All maximum zone-centre phonon frequency without LO shift and volume per atom values in the following table come from SevenNet-0 calculations in SevenNet. The table covers 11 crystals that contain barium.

| crystal | structure | max. phonon at Γ, no LO shift (cm⁻¹) | volume per atom (Å³) |
|---|---|---|---|
| BaZrAl2O6 | I-42m | 681.0 | 11.06 |
| BaZrAl2O6 | Imm2 | 741.0 | 11.23 |
| BaCaV2O6 | P4/mmm | 568.4 | 12.12 |
| Ba3Ti2SnO9 | Cmmm | 678.2 | 13.64 |
| Ba3TaSn2O9 | P4/mmm | 532.4 | 14.82 |
| BaZrSnPbO6 | P4mm | 696.8 | 14.84 |
| Ba2CaPb3O9 | P-3m1 | 611.4 | 16.13 |
| Ba3CdO4 | Amm2 | 366.2 | 20.80 |
| BaSi2 | P4_332 | 263.6 | 25.78 |
| Ba3SO2 | I4/mmm | 271.9 | 26.54 |
| Ba4Sb3 | I-43d | 77.3 | 42.38 |

The highest maximum zone-centre phonon frequency without LO shift in the table belongs to BaZrAl2O6 (Imm2) (741.0 cm⁻¹), the lowest to Ba4Sb3 (77.3 cm⁻¹). Crystals with a larger volume per atom mostly have a lower maximum zone-centre phonon frequency without LO shift. Compare BaZrSnPbO6 with BaCaV2O6: with volume per atom values of 14.84 Å³ and 12.12 Å³, the volume per atom of BaZrSnPbO6 is larger. Its maximum zone-centre phonon frequency without LO shift, however, is higher, at 696.8 cm⁻¹ against 568.4 cm⁻¹. Averaged over the 3 crystals that contain zirconium, the maximum zone-centre phonon frequency without LO shift is 706.3 cm⁻¹, against 421.2 cm⁻¹ for the rest. Calculations of this kind do not tell us whether all of these crystals can be made, and some of them exist only on paper.